Here we consider 6 crystals of two elements and report their band gaps, which were calculated at the r2SCAN+D3(BJ)-ATM level with the unnamed code. Before these calculations, the crystal structures had been relaxed with LDA. The mean atomic mass is not a result of the calculations but follows directly from the chemical formula.

```
crystal        band gap (eV)  mean atomic mass (u)
Al7Ga (R-3m)            0.00                 32.32
SnO2 (P3_121)           2.07                 50.24
TiO2 (P3_121)           4.00                 26.62
GeO2 (P3_121)           4.25                 34.88
HfO2 (P3_121)           4.99                 70.16
SiO2 (P3_121)           6.67                 20.03
```

- The band gap ranges from 0.00 eV for Al7Ga to 6.67 eV for SiO2.
- Within this table, the band gap and the mean atomic mass show no clear relation to each other.
- When one element is replaced by the next down its group of the periodic table, the band gap falls at each step: SiO2 6.67 eV, GeO2 4.25 eV, SnO2 2.07 eV.